**Volume per atom, formation energy and density for a set of crystals that contain nickel**

Each of the 11 crystals that contain nickel below was calculated with LDA in VASP, and the table gives the resulting volume per atom, formation energy and density. Not all of these crystals are necessarily possible to make. The calculations do not settle that, and some exist only on paper.

| crystal | structure | volume per atom (Å³) | formation energy (eV/atom) | density (g/cm³) |
|---|---|---|---|---|
| CoNi2Pd3 | C2/m | 12.380 | 0.100 | 11.08 |
| MnFeNi6 | P4/mmm | 10.333 | -0.042 | 9.30 |
| FeNi3 | Cu3Au type | 10.258 | -0.057 | 9.39 |
| NiCu3As2 | P-4m2 | 12.989 | -0.079 | 8.51 |
| NiPt2IrSi2 | R-3m | 14.561 | -0.149 | 13.25 |
| InNiSn | I4/mmm | 18.509 | -0.176 | 8.74 |
| NiIrSiGe | Pmn2_1 | 13.572 | -0.523 | 10.76 |
| Lu2FeNi3B4C2 | C222 | 10.013 | -0.556 | 8.97 |
| ZrTiNi2Si4 | Pm | 13.181 | -0.670 | 5.81 |
| ZrHfCo2Ni2Si4 | C2/m | 12.933 | -0.869 | 7.93 |
| ZnNi2O4 | spinel | 9.382 | -1.300 | 6.24 |

Of the crystals in the table, CoNi2Pd3 has the highest formation energy, 0.100 eV/atom, and ZnNi2O4 the lowest, -1.300 eV/atom. On the whole, the density rises with the formation energy: where the formation energy is higher, the density tends to be higher too. This does not hold for MnFeNi6 against NiPt2IrSi2. With -0.042 eV/atom its formation energy is higher than the -0.149 eV/atom of NiPt2IrSi2, but its density is lower: 9.30 g/cm³ compared with 13.25 g/cm³. NiCu3As2 and NiIrSiGe likewise do not follow the pattern. NiCu3As2 has a higher formation energy than NiIrSiGe (-0.079 eV/atom and -0.523 eV/atom), while its density is lower, at 8.51 g/cm³ for NiCu3As2 and 10.76 g/cm³ for NiIrSiGe.